For 7 chlorine-doped crystals, the table gives the change in volume per atom, maximum gap near the Fermi level, maximum atomic spin moment and distance to the site's neighbours as we calculate them with r2SCAN+rVV10, using the unnamed plane-wave code.

| crystal | crystal structure | defect | change in volume (%) | max. gap near the Fermi level (eV) | max. spin moment of an atom (μB) | mean distance to neighbours (Å) |
|---|---|---|---|---|---|---|
| Cu2SiS3 | Cmc2_1 | Cl-doped, cell of 36 atoms | 1.49 | 0.56 | 0.2 | 2.551 |
| GeNi2O4 | spinel | Cl-doped, cell of 56 atoms | 2.09 | 0.35 | 1.7 | 2.278 |
| CrO3 | Ama2 | Cl-doped, cell of 32 atoms | 4.00 | 1.72 | 0.3 | 2.230 |
| CaCO3 | R-3c | Cl-doped, cell of 40 atoms | 4.11 | 2.51 | 0.2 | 2.398 |
| LuScAl2O6 | P-3m1 | Cl-doped, cell of 30 atoms | 4.35 | 4.24 | 0.2 | 2.184 |
| Ni2SiO4 | spinel | Cl-doped, cell of 28 atoms | 4.99 | 1.86 | 1.7 | 2.110 |
| Li3AsO4 | Pmn2_1 | Cl-doped, cell of 32 atoms | 5.82 | 2.67 | 0.1 | 2.316 |

- The maximum gap near the Fermi level is largest for Cl-doped LuScAl2O6, at 4.24 eV, and smallest for Cl-doped GeNi2O4, at 0.35 eV.
- In most cases, a larger change in volume per atom goes with a larger maximum gap near the Fermi level.
- Cl-doped GeNi2O4 and Cl-doped Cu2SiS3 go against this tendency: Cl-doped GeNi2O4 has the larger change in volume per atom (2.09 % against 1.49 %), yet its maximum gap near the Fermi level is smaller, 0.35 eV against 0.56 eV.